This table gives calculated minimum direct gap and effective electron mass for 7 crystals that contain indium. The calculations used PBEsol+D3 and were run in GPAW. All structures had been relaxed with PBEsol before these calculations.

| crystal | structure | minimum direct gap (eV) | electron mass (mₑ) |
|---|---|---|---|
| AlGaInAs3 | Imm2 | 0.5 | 0.038 |
| Al2GaInN4 | P3m1 | 1.2 | 0.199 |
| In2SeS | Pmn2_1 | 1.3 | 0.218 |
| Rb2InAgF6 | Fm-3m | 1.5 | 0.446 |
| LiInSe2 | Pna2_1 | 1.7 | 0.214 |
| Cs2InAgF6 | Fm-3m | 1.9 | 0.423 |
| Al7InN8 | Cm | 2.6 | 0.300 |

Of all entries, Rb2InAgF6 has the largest effective electron mass (0.446 mₑ) and AlGaInAs3 the smallest effective electron mass (0.038 mₑ). As a rule, a larger effective electron mass comes with a larger minimum direct gap here, with some exceptions. The tendency does not hold for Rb2InAgF6 and Al7InN8. With 0.446 mₑ, Rb2InAgF6 has a larger effective electron mass than Al7InN8 (0.300 mₑ), while its minimum direct gap, 1.5 eV, is smaller than that of Al7InN8 (2.6 eV).